## Band gaps in a set of crystals of space group R3m

This table covers band gaps for 6 crystals of space group R3m. The numbers come from calculations. They were run in CP2K 2026.2 with PBE+D3. These calculations used fixed structures. They had been relaxed earlier with PBEsol. One column is not computed: the mean atomic mass. It is taken from the formula.

```
crystal      band gap (eV)  mean atomic mass (u)
GaInBiSb             0.000                 128.8
Ga4InSb3As2          0.000                  90.9
Al3GaIn3Sb7          0.000                  96.2
Al3GaIn3P7           1.011                  50.9
Al3GaIn3As7          0.150                  72.8
MgZn4O5              0.952                  36.6
```

A higher mean atomic mass mostly goes with a smaller band gap. The link is not strict. Al3GaIn3P7 and MgZn4O5 break this trend. Al3GaIn3P7 has the higher mean atomic mass of the two, 50.9 u against 36.6 u. Yet its band gap is larger: 1.011 eV against 0.952 eV. Group the crystals by whether they contain antimony. The 3 that do average 0.000 eV in band gap. The others average 0.704 eV. Consider Al3GaIn3P7 1.011 eV, Al3GaIn3As7 0.150 eV, Al3GaIn3Sb7 0.000 eV. One element is replaced by the next in its group. The band gap goes down each time.

Band gaps from PBE+D3 are usually smaller than measured ones.